**Calculated formation energy, density and mean nearest-neighbour distance for crystals that contain selenium**

The table lists formation energy, density and mean nearest-neighbour distance for 11 crystals that contain selenium, calculated with PBEsol in the unnamed code.

```
crystal     structure  formation energy (eV/atom)  density (g/cm³)  mean nearest-neighbour distance (Å)
RbSeCF3        P2_1/c                      −1.475             2.96                               1.7281
RbTe2Se6         R-3m                      −0.048             4.45                               2.7169
Ga2TeSeS           Cc                      −0.524             4.71                               2.3831
Ge4TeSe2S5         Cm                      −0.188             4.86                               2.4559
ZnBeSe2        Pmc2_1                      −0.716             4.95                               2.2772
W2Se3O3          Cmm2                      −0.953             5.15                               2.0246
ZrHfSi2Se8      I-4m2                      −0.746             5.47                               2.3508
Zn2TeSe         P-4m2                      −0.513             5.59                               2.5051
Zr2HfTiSe8      I-42m                      −1.027             6.27                               2.5585
ZnHgSe2        Pna2_1                      −0.427             6.95                               2.4915
HfTa3Se3O5       Pmm2                      −1.936             9.17                               2.1521
```

As a rule, though not without exceptions, a crystal with a higher formation energy also has a larger mean nearest-neighbour distance. Not every pair follows this. For Ga2TeSeS the formation energy is −0.524 eV/atom, for Zr2HfTiSe8 it is −1.027 eV/atom, yet the mean nearest-neighbour distance of Ga2TeSeS, at 2.3831 Å, is smaller than the 2.5585 Å of Zr2HfTiSe8. The mean nearest-neighbour distance ranges from 1.7281 Å for RbSeCF3 to 2.7169 Å for RbTe2Se6.

Caveat: the calculations say nothing on whether all these crystals can be made, and some are paper crystals only.